For 11 crystals that contain aluminium we calculated the formation energy and density of states near the Fermi level with PBEsol in Quantum ESPRESSO 7.5, and the results are gathered in the table below. The mean atomic mass in the table was not calculated but simply worked out from each formula.

| crystal | structure | formation energy (eV/atom) | DOS within 0.2 eV of the Fermi level (states/eV per atom) | mean atomic mass (u) |
|---|---|---|---|---|
| NbCr2AlTe6 | R3 | −0.233 | 0.464 | 98.95 |
| AlB4As2N3 | Cm | −0.365 | 0.206 | 26.21 |
| AlGa2SbN4 | P-42m | −0.254 | 0.274 | 43.03 |
| AlGaPN | Pm | −0.472 | 0.079 | 35.42 |
| AlPbP | P3m1 | −0.158 | 0.429 | 88.39 |
| Sc3Al3Ga2Pt | P-62m | −0.875 | 0.263 | 61.15 |
| Al5AsP2N2 | R3m | −0.565 | 0.072 | 29.98 |
| Al3NiCu2 | Fmm2 | −0.160 | 0.431 | 44.46 |
| AlFe3Ni3Sb | Amm2 | −0.124 | 0.800 | 61.54 |
| Al5Cu | P4/mmm | −0.063 | 0.399 | 33.08 |
| AlNi2Cu2 | R-3m | −0.124 | 0.647 | 54.29 |

The formation energy and the density of states near the Fermi level broadly move together here, with a higher formation energy typically paired with a higher density of states near the Fermi level. Al5Cu and NbCr2AlTe6 break the pattern: Al5Cu has the higher formation energy of the two (−0.063 eV/atom versus −0.233 eV/atom), and still its density of states near the Fermi level (0.399 states/eV per atom) is lower than that of NbCr2AlTe6 (0.464 states/eV per atom). Of all the crystals in the table, AlFe3Ni3Sb has the highest density of states near the Fermi level at 0.800 states/eV per atom, while Al5AsP2N2 has the lowest at 0.072 states/eV per atom. Taken as a group, the 3 crystals that contain nickel have a mean density of states near the Fermi level of 0.626 states/eV per atom, the others one of 0.273 states/eV per atom.